Formation energy, mean nearest-neighbour distance and density across crystals of space group Pmmm

This table holds calculated values of the formation energy, mean nearest-neighbour distance and density for 12 crystals of space group Pmmm. The calculations were done in VASP at the PBE level. The mean atomic mass is not a calculated result. It follows directly from the chemical formula.

```
crystal     mean atomic mass (u)  formation energy (eV/atom)  mean nearest-neighbour distance (Å)  density (g/cm³)
RhIr                         148                       -0.01                               2.7165             17.2
Al3Co2CuW2                    79                        0.00                               2.5730              9.7
NbIr2WO8                      66                       -1.54                               2.0037              9.6
HfTaV2Si4                     72                       -0.28                               2.5739              8.0
Hf2TiMoSi4                    77                       -0.35                               2.6083              7.9
Nb3WO8                        49                       -2.36                               2.0194              6.9
Si2SnPbO8                     43                       -1.61                               1.9032              6.4
SiSn3O8                       43                       -1.74                               1.9691              6.2
MgCoO2                        29                       -1.68                               2.1027              5.0
Sc4AlInFe2                    54                       -0.31                               2.7872              5.0
Ti4Al7Rh                      40                       -0.48                               2.7556              4.3
K3NaH4                        18                       -0.17                               2.6783              1.4
```

RhIr has the highest density of the table, 17.2 g/cm³. At the other end is K3NaH4, with 1.4 g/cm³. There is a general tendency for the mean atomic mass to be higher in crystals whose density is higher. An exception appears with Si2SnPbO8 and Sc4AlInFe2. The mean atomic mass of Si2SnPbO8 is lower (43 u, against 54 u for Sc4AlInFe2), even though Si2SnPbO8 has the higher density (6.4 g/cm³, against 5.0 g/cm³). Why is Sc4AlInFe2 less dense than Si2SnPbO8 when its atoms are heavier? Density is the mean atomic mass over the volume per atom, and the volume per atom of Sc4AlInFe2 is 18.12 Å³, against 10.96 Å³ for Si2SnPbO8. The larger volume fully accounts for the lower density.